Calculated defect formation energy, outward shift of the neighbours and maximum shift of a host atom for silicon vacancies

The table below lists the defect formation energy, outward shift of the neighbours and maximum shift of a host atom of 9 silicon vacancies, all calculated with PET-OMat-S in UPET.

```
crystal   crystal structure                                                                                defect  defect formation energy (eV)  mean outward shift of neighbours (Å)  max. shift of a host atom (Å)
SiAs2                  Pa-3                                                          Si vacancy, cell of 23 atoms                           1.7                                −0.071                           0.08
WMoSi4                 C2/m                             Si vacancy (next to 3 Mo, 5 Si and 2 W), cell of 35 atoms                           2.1                                −0.003                           0.12
Si3Ge                    Cm                                            Si vacancy (site 5 of 6), cell of 31 atoms                           2.5                                 0.201                           0.83
LaTi3Si4                 Pm                                            Si vacancy (site 3 of 4), cell of 31 atoms                           2.7                                 0.015                           0.14
Si5Ge3                 Amm2  Si vacancy (next to 4 Si), +4.5% biaxial strain in the (001) plane, cell of 31 atoms                           3.6                                −0.133                           0.20
Zr3Si3N8                 R3                                                          Si vacancy, cell of 27 atoms                           6.3                                 0.505                           0.91
Ge2SiN4               I-42d                                                          Si vacancy, cell of 27 atoms                          10.1                                 0.092                           0.17
Si2GeN4               I-42d                                                          Si vacancy, cell of 27 atoms                          10.2                                 0.130                           0.18
SnSiO4              P-42_1m                                                          Si vacancy, cell of 23 atoms                          12.9                                 0.136                           0.21
```

There is a tendency in the table: a larger maximum shift of a host atom mostly comes with a larger outward shift of the neighbours. Compare the Si vacancy in Si5Ge3 with the Si vacancy in LaTi3Si4. Although the Si vacancy in Si5Ge3 has a larger maximum shift of a host atom (0.20 Å versus 0.14 Å), its outward shift of the neighbours is smaller (−0.133 Å versus 0.015 Å).

The 3 crystals that contain nitrogen have a mean outward shift of the neighbours of 0.242 Å, the others one of 0.024 Å. The largest outward shift of the neighbours belongs to the Si vacancy in Zr3Si3N8 (0.505 Å), the smallest outward shift of the neighbours to the Si vacancy in Si5Ge3 (−0.133 Å).